Density, mean nearest-neighbour distance and median optical transition energy of crystals of four elements

We used VASP with r2SCAN to calculate the density, mean nearest-neighbour distance and median optical transition energy of 15 crystals of four elements, and the table summarizes what came out.

```
crystal             density (g/cm³)  mean nearest-neighbour distance (Å)  median optical transition energy (eV)
ScAg2AsS4 (P2/m)               5.02                                 2.63                                   3.08
CdCu2SiTe4 (Ama2)              5.74                                 2.60                                   3.49
Ca2Cu2AsP (P-6m2)              4.52                                 2.60                                   3.04
AlGaSbAs (Pmm2)                4.69                                 2.53                                   3.94
AlGa2Ag3S6 (P31c)              5.06                                 2.42                                   5.28
AlGa4In3P8 (Pm)                4.19                                 2.39                                   4.67
In4Cu4Se5S3 (Imm2)             5.37                                 2.39                                   3.78
CuSiSbS (R3m)                  4.66                                 2.29                                   3.81
Ba2HfTiO6 (Fm-3m)              7.31                                 2.18                                   8.13
Ba2HfTiO6 (P4/mmm)             7.27                                 2.18                                   8.00
K2TaNbO6 (R3m)                 5.78                                 2.10                                   6.45
Sc2In2N3F3 (C2)                5.10                                 2.09                                   6.01
InGaZnO4 (R3m)                 6.35                                 1.99                                   9.33
BaHfN2O8 (P-3m1)               4.89                                 1.54                                  10.24
ScInC3N6 (Cm)                  3.65                                 1.39                                   6.37
```

Of all the crystals listed, BaHfN2O8 has the highest median optical transition energy (10.24 eV) and Ca2Cu2AsP the lowest (3.04 eV). There is a general tendency for the median optical transition energy to be lower where the mean nearest-neighbour distance is larger. A counterexample is AlGa2Ag3S6, whose mean nearest-neighbour distance (2.42 Å) is larger than that of CuSiSbS (2.29 Å) but whose median optical transition energy (5.28 eV) is higher than the value for CuSiSbS (3.81 eV). Taken as a group, the 5 crystals that contain oxygen average 8.43 eV in median optical transition energy, against 4.35 eV for all other entries.